The table below lists the effective electron mass, density and minimum direct gap of 9 crystals that contain nitrogen, all calculated with PBE+D3(BJ) in CP2K 2026.2.

| crystal | electron mass (mₑ) | density (g/cm³) | minimum direct gap (eV) |
|---|---|---|---|
| B4PN3 (Pmm2) | 0.59 | 2.319 | 1.434 |
| Ca2NF (P-3m1) | 0.37 | 2.988 | 1.667 |
| Al3InN4 (P3m1) | 0.30 | 4.470 | 1.389 |
| Si3Ge2SnN8 (Pm) | 0.39 | 4.538 | 2.673 |
| Sr2NF (R-3m) | 0.33 | 4.570 | 1.677 |
| Si2Ge3SnN8 (Pm) | 0.31 | 4.849 | 2.226 |
| AlGa2N3 (P6_3mc) | 0.22 | 5.130 | 2.417 |
| Ga2InB2N5 (I-4m2) | 0.26 | 5.900 | 1.563 |
| Ga2InN3 (I-4m2) | 0.07 | 6.308 | 0.575 |

Where the effective electron mass is larger, the density tends to be lower. The trend does not hold for Sr2NF and Al3InN4. The effective electron mass of Sr2NF (0.33 mₑ) exceeds that of Al3InN4 (0.30 mₑ), while the density of Sr2NF (4.570 g/cm³) is higher than the 4.470 g/cm³ of Al3InN4. The mean density reaches 5.779 g/cm³ in the 3 crystals that contain gallium and 3.956 g/cm³ in the remaining crystals.